## Minimum direct gap and formation energy of crystals of space group P1

Values for minimum direct gap and formation energy of 7 crystals of space group P1 come from PBE+D3(BJ) calculations run in GPAW. Mean atomic masses are from the formulas, not from the runs.

```
crystal    minimum direct gap (eV)  mean atomic mass (u)  formation energy (eV/atom)
SeS                            1.2                 55.52                      -0.022
Zr2Br5Cl3                      2.8                 68.83                      -1.762
SnSeS                          1.0                 76.58                      -0.461
YTaBr7F                        1.6                 84.82                      -1.733
YTaBr7Cl                       1.5                 86.46                      -1.541
W4Se3S5                        1.1                 94.38                      -0.812
YTaIBr7                        1.4                 95.61                      -1.457
```

The minimum direct gap and the formation energy tend to move in opposite directions: larger minimum direct gap, lower formation energy. Compare SeS and SnSeS: the minimum direct gap of SeS is larger (1.2 eV against 1.0 eV), while its formation energy is higher (-0.022 eV/atom against -0.461 eV/atom). The largest minimum direct gap belongs to Zr2Br5Cl3 (2.8 eV) and the smallest to SnSeS (1.0 eV). For the 3 entries that contain sulfur, the minimum direct gap averages 1.1 eV. The remaining ones average 1.8 eV.